## Maximum atomic spin moment, degree of spin polarisation near the Fermi level and density of states near the Fermi level in a set of crystals that contain gold

The table below lists maximum atomic spin moment, degree of spin polarisation near the Fermi level and density of states near the Fermi level for 7 crystals that contain gold, all calculated with PBEsol in Quantum ESPRESSO. All calculations start from structures already relaxed with PBE.

| crystal | structure | max. spin moment of an atom (μB) | degree of spin polarisation (%) | DOS within 0.2 eV of the Fermi level (states/eV per atom) |
|---|---|---|---|---|
| MnAuSb | half-Heusler | 4.2 | 32.4 | 0.460 |
| MnAu4 | I4/m | 4.0 | 8.3 | 0.326 |
| MnAuSi | half-Heusler | 3.8 | 92.0 | 0.212 |
| CrAu4 | I4/m | 3.5 | 28.5 | 0.502 |
| Fe2Co2Au3 | I4mm | 2.9 | 69.1 | 1.014 |
| VAu4 | I4/m | 1.9 | 69.5 | 1.005 |
| CdNiAu3Se4 | P-43m | 0.5 | 4.1 | 0.741 |

In general, a larger maximum atomic spin moment goes with a lower density of states near the Fermi level in this table. Compare MnAuSb with MnAuSi: MnAuSb has the larger maximum atomic spin moment, 4.2 μB against 3.8 μB, while its density of states near the Fermi level of 0.460 states/eV per atom is higher than the 0.212 states/eV per atom of MnAuSi. One more exception concerns Fe2Co2Au3 and CdNiAu3Se4. The maximum atomic spin moment is 2.9 μB for Fe2Co2Au3 and 0.5 μB for CdNiAu3Se4, so the maximum atomic spin moment of Fe2Co2Au3 is larger. Even so, Fe2Co2Au3 ends up with a density of states near the Fermi level of 1.014 states/eV per atom, which is higher than the 0.741 states/eV per atom of CdNiAu3Se4.